# Computed change in volume per atom and distance to the site's neighbours for a set of point defects in crystals that contain hafnium

Here we compare 7 point defects in crystals that contain hafnium in terms of their change in volume per atom and distance to the site's neighbours. The values were computed with rev-vdW-DF2, using VASP.

| crystal | crystal structure | defect | change in volume (%) | mean distance to neighbours (Å) |
|---|---|---|---|---|
| HfTeSe | P-6m2 | 25% Sb, −0.5% biaxial strain in the (0001) plane | 0.02 | 2.841 |
| HfTiSe2S2 | P3m1 | Bi-doped, cell of 24 atoms | 0.66 | 3.092 |
| HfPt3Te4Se4 | P3m1 | P-doped, cell of 36 atoms | -1.59 | 2.375 |
| ZrHfSe4 | P-3m1 | Nb-doped, +1.5% biaxial strain in the (0001) plane, cell of 24 atoms | -0.43 | 2.652 |
| Hf2TeSeS2 | Pm | Y-doped, cell of 24 atoms | 2.20 | 2.841 |
| ZrHfTeSe3 | P3m1 | S-doped, cell of 24 atoms | -1.30 | 2.542 |
| ZrHf2Se4S2 | P3m1 | Mo-doped, cell of 36 atoms | -2.05 | 2.542 |

The change in volume per atom and the distance to the site's neighbours broadly go together: where the change in volume per atom is larger, the distance to the site's neighbours is usually larger as well. A counterexample is provided by P-doped HfPt3Te4Se4 and Mo-doped ZrHf2Se4S2. With a change in volume per atom of -1.59 %, P-doped HfPt3Te4Se4 lies above Mo-doped ZrHf2Se4S2 at -2.05 %, but its distance to the site's neighbours, at 2.375 Å, is smaller than the 2.542 Å found for Mo-doped ZrHf2Se4S2.